**Crystals that contain phosphorus: densities of states near the Fermi level**

We ran SCAN calculations in GPAW on 15 crystals that contain phosphorus, and what you see in the table are the resulting densities of states near the Fermi level. We took the structures as relaxed with PBEsol and then ran the calculations on them. Unlike the other values, the mean atomic mass doesn't come from a calculation. The formula fixes it.

```
crystal	structure	DOS within 0.2 eV of the Fermi level (states/eV per atom)	mean atomic mass (u)
BaZn2P2	I4/mmm	0.02	66.01
Cd3AsP	P-6m2	0.04	88.63
Ga2PN	R3m	0.06	46.11
Li2AuP	P6_3/mmc	0.07	60.46
TaP	WC type	0.14	105.96
Ga2InBi2P	P3m1	0.15	117.20
Cu3P	P-3m1	0.24	55.40
Au3P	P-3m1	0.28	155.47
Cu3BiP	Pmm2	0.36	86.12
Cu3AsP	Pmm2	0.47	59.31
GaIn2P3	P-3m1	0.47	65.38
BaIr2P2	I4/mmm	0.48	116.74
BaFe2P2	I4/mmm	0.49	62.19
Cu3AsP	P-6m2	0.73	59.31
CeRh2P2	P4/nmm	0.75	81.58
```

For mean atomic mass and density of states near the Fermi level, there's no clear pattern across the table. For BaZn2P2 and GaIn2P3 the mean atomic mass hardly differs (66.01 u and 65.38 u), while the density of states near the Fermi level clearly does (0.02 states/eV per atom and 0.47 states/eV per atom). Among these crystals, CeRh2P2 has the highest density of states near the Fermi level, 0.75 states/eV per atom, while BaZn2P2 has the lowest, 0.02 states/eV per atom.